The minimum direct gap, static permittivity, refractive index and density of crystals of three elements

The table below lists the minimum direct gap, static permittivity, refractive index and density of 8 crystals of three elements, which I calculated with r2SCAN in the unnamed plane-wave code.

<table>
<tr><th>crystal</th><th>minimum direct gap (eV)</th><th>static relative permittivity</th><th>long-wavelength refractive index</th><th>density (g/cm³)</th></tr>
<tr><td>Hf3PbO8 (Immm)</td><td>1.94</td><td>23.91</td><td>2.184</td><td>9.32</td></tr>
<tr><td>GaAlN2 (Pmc2_1)</td><td>3.57</td><td>8.96</td><td>2.180</td><td>4.76</td></tr>
<tr><td>YVO4 (I4_1/a)</td><td>3.17</td><td>15.58</td><td>2.144</td><td>4.78</td></tr>
<tr><td>Si3Ge3N8 (Pm)</td><td>3.94</td><td>8.43</td><td>2.088</td><td>4.34</td></tr>
<tr><td>NaYO2 (R-3m)</td><td>5.16</td><td>13.50</td><td>1.830</td><td>4.33</td></tr>
<tr><td>Na6S5O (P31m)</td><td>1.58</td><td>7.95</td><td>1.825</td><td>2.07</td></tr>
<tr><td>HfSiO4 (P2)</td><td>5.27</td><td>5.84</td><td>1.671</td><td>4.89</td></tr>
<tr><td>Cs2GeF6 (Fm-3m)</td><td>7.37</td><td>5.05</td><td>1.419</td><td>4.14</td></tr>
</table>

If I compare two crystals from the table, the one with the higher refractive index more often than not has the higher static permittivity. Compare GaAlN2 and YVO4. The refractive index is 2.180 for GaAlN2 and 2.144 for YVO4, the static permittivity 8.96 and 15.58. Here the crystal with the higher refractive index has the lower static permittivity, contrary to the trend.